### Comparing density and mean nearest-neighbour distance in crystals of space group P4/mmm

The table below collects the density and mean nearest-neighbour distance for 14 crystals of space group P4/mmm, computed with PBE+D3(BJ) in VASP. One column doesn't come from the calculations at all. The mean atomic mass follows directly from each formula.

```
crystal	density (g/cm³)	mean nearest-neighbour distance (Å)	mean atomic mass (u)
Na2CaH2Cl2	1.67	2.514	22.7
K2CaH2Cl2	1.76	2.621	27.3
Na5PF2	1.91	2.382	23.0
Rb2CaH2Cl2	2.42	2.677	40.6
RbKCl2	2.43	3.220	48.9
Cs2CaH2Cl2	2.95	2.751	54.1
CuCl2	2.98	2.247	44.8
Rb5PF2	2.98	2.850	62.0
CsPbBr2Cl	4.47	3.140	107.1
LiIn	5.50	2.881	60.9
AlIn	5.57	3.029	70.9
Mg2ZnCdO4	5.60	2.207	36.3
Te	6.76	3.136	127.6
AgAu	14.90	2.865	152.4
```

- Of all the crystals here, RbKCl2 gives the largest mean nearest-neighbour distance, 3.220 Å, and Mg2ZnCdO4 the smallest mean nearest-neighbour distance, 2.207 Å.
- Most of the time, the crystal with the higher mean atomic mass is also the one with the larger mean nearest-neighbour distance.
- One exception is AgAu against RbKCl2: AgAu has the higher mean atomic mass (152.4 u against 48.9 u), yet its mean nearest-neighbour distance is smaller, 2.865 Å against 3.220 Å.
- Look at this series, where one element moves down its group and nothing else changes: Na2CaH2Cl2 2.514 Å, K2CaH2Cl2 2.621 Å, Rb2CaH2Cl2 2.677 Å, Cs2CaH2Cl2 2.751 Å. The mean nearest-neighbour distance goes up every time.

These are calculations, so they do not show whether every crystal here can be made. A few exist only on paper.